**Crystals that contain tantalum: calculated formation energy and mean nearest-neighbour distance**

For 15 crystals that contain tantalum, the formation energy and mean nearest-neighbour distance were calculated with PET-OMat-S, using UPET, and are summarised in the table.

<table>
<tr><th>crystal</th><th>formation energy (eV/atom)</th><th>mean nearest-neighbour distance (Å)</th></tr>
<tr><td>TaNbMo (P3m1)</td><td>-0.07</td><td>2.7830</td></tr>
<tr><td>TaAg (Cmmm)</td><td>0.34</td><td>2.7600</td></tr>
<tr><td>TiTa2Al9 (Fmmm)</td><td>-0.35</td><td>2.7057</td></tr>
<tr><td>TiTaNb2Ru8 (R3m)</td><td>-0.05</td><td>2.6870</td></tr>
<tr><td>TaNi2 (I4/mmm)</td><td>-0.33</td><td>2.5954</td></tr>
<tr><td>Ta4CoP (P4/mcc)</td><td>-0.48</td><td>2.5696</td></tr>
<tr><td>TaCo6Mo (P-6m2)</td><td>-0.16</td><td>2.4959</td></tr>
<tr><td>TaCo2Ni (Pmm2)</td><td>-0.08</td><td>2.4655</td></tr>
<tr><td>ZrTaSiC (R3m)</td><td>-0.59</td><td>2.3502</td></tr>
<tr><td>Ta3NbS10 (P4mm)</td><td>-0.48</td><td>2.3350</td></tr>
<tr><td>HfTa4C5 (R-3m)</td><td>-0.73</td><td>2.2448</td></tr>
<tr><td>ZrHf2Ta3N6 (P-62m)</td><td>-1.45</td><td>2.2217</td></tr>
<tr><td>TaW5N6 (Cm)</td><td>-0.38</td><td>2.1994</td></tr>
<tr><td>Ta2CS (Amm2)</td><td>-0.27</td><td>2.1946</td></tr>
<tr><td>Ta8N5 (Cmmm)</td><td>-0.89</td><td>2.1801</td></tr>
</table>

- The formation energy and the mean nearest-neighbour distance tend to rise together, with a higher formation energy usually accompanied by a larger mean nearest-neighbour distance.
- One departure from this is found for Ta2CS compared with ZrTaSiC. The formation energy is higher for Ta2CS (-0.27 eV/atom against -0.59 eV/atom), but the mean nearest-neighbour distance is smaller (2.1946 Å against 2.3502 Å).
- Another exception is given by TaCo2Ni and TiTa2Al9. Although TaCo2Ni has a higher formation energy than TiTa2Al9, -0.08 eV/atom versus -0.35 eV/atom, a mean nearest-neighbour distance of 2.4655 Å is computed for it, which is smaller than the 2.7057 Å of TiTa2Al9.
- At the ends of the range of the formation energy stand TaAg (0.34 eV/atom) and ZrHf2Ta3N6 (-1.45 eV/atom).
- A mean formation energy of -0.91 eV/atom is obtained for the 3 crystals that contain nitrogen, compared with -0.27 eV/atom for the rest.